For this exercise, the density of states near the Fermi level, band gap and mean nearest-neighbour distance of 17 films that contain aluminium were calculated with PBEsol, using Quantum ESPRESSO, and collected in the table below.

| crystal | crystal structure | film | DOS within 0.2 eV of the Fermi level (states/eV per atom) | band gap (eV) | mean nearest-neighbour distance (Å) |
|---|---|---|---|---|---|
| BaAl2In2(010) | Imm2 | 7.1 Å | 0.7 | 0.000 | 2.920 |
| MgAl2(0001) | CdI2 type | 21.5 Å | 0.4 | 0.000 | 2.901 |
| Ti2TaAl3(110) | Pmmm | 9.2 Å | 0.9 | 0.000 | 2.754 |
| La5Zn2Al3Ge5(110) | – | 8 Å, Zn at the surface | 0.6 | 0.000 | 2.667 |
| MnAl2ReSn2(001) | P-4m2 | 12.2 Å | 0.4 | 0.000 | 2.641 |
| AlAu2Sn(11-20) | P-6m2 | 6.1 Å | 0.4 | 0.000 | 2.637 |
| V2Al5(100) | P4/mbm | 9.0 Å | 0.9 | 0.000 | 2.616 |
| Al3Rh(11-20) | P-6m2 | 8.7 Å | 0.6 | 0.000 | 2.529 |
| Al4CuRu(100) | I422 | 8.9 Å | 0.6 | 0.000 | 2.502 |
| Al2Cu(110) | – | 12 Å, Al at the surface | 0.3 | 0.000 | 2.477 |
| Al3Co(11-20) | R-3m | 8.4 Å | 0.7 | 0.000 | 2.464 |
| Al2NiCuPt(11-20) | P3m1 | 8.1 Å | 0.5 | 0.000 | 2.429 |
| Al5NiCuPt2(11-20) | P3m1 | 8.1 Å | 0.5 | 0.000 | 2.428 |
| Al6Co2NiRu3(10-10) | P-3m1 | 3.6 Å | 0.9 | 0.000 | 2.391 |
| Al2CoNi(001) | P2_1 | 13.7 Å | 0.7 | 0.000 | 2.368 |
| Al4Ni3(110) | C2/m | 7.2 Å | 0.5 | 0.000 | 2.359 |
| Ti2AlN(11-20) | P6_3/mmc | 4.4 Å | 0.6 | 0.000 | 2.162 |

In this table, the density of states near the Fermi level and the mean nearest-neighbour distance showed no clear relation to each other. At one end of the range stood BaAl2In2(010), with a mean nearest-neighbour distance of 2.920 Å, the largest mean nearest-neighbour distance in the table. At the other end stood Ti2AlN(11-20), with 2.162 Å.